**Effective electron mass, density and band gap in crystals that contain magnesium from calculations**

I calculated the effective electron mass, density and band gap of 9 crystals that contain magnesium with PBE+D3(BJ). The program used was CP2K 2026.2. The results are collected in the table.

```
crystal        structure  electron mass (mₑ)  density (g/cm³)  band gap (eV)
MgZnCd2Sn4O12         R3                0.18            6.480            1.2
Lu4MgHgS8          F-43m                0.18            5.944            0.8
MgZn2CdTe4            Cm                0.09            5.163            1.1
MgInSe2I            P2/m                0.14            4.869            0.5
MgZn3Si4N8            P1                0.35            4.416            3.4
MgInS2I             P2/m                0.18            4.133            0.9
Na4MgTe2BrCl        I4mm                0.34            3.447            0.6
Mg5TeSe2S2         I-4m2                0.19            2.988            1.8
MgB2F8             P-3m1                0.66            2.438            8.0
```

The effective electron mass and the density seem to move in opposite directions. There may be exceptions to this. Comparing MgZnCd2Sn4O12 and MgZn2CdTe4 shows an exception. The effective electron mass is larger for MgZnCd2Sn4O12 (0.18 mₑ) than for MgZn2CdTe4 (0.09 mₑ). The density, however, is higher for MgZnCd2Sn4O12 (6.480 g/cm³) than for MgZn2CdTe4 (5.163 g/cm³). The table spans values of the effective electron mass from 0.09 mₑ to 0.66 mₑ. The top value is found for MgB2F8. The bottom value is found for MgZn2CdTe4.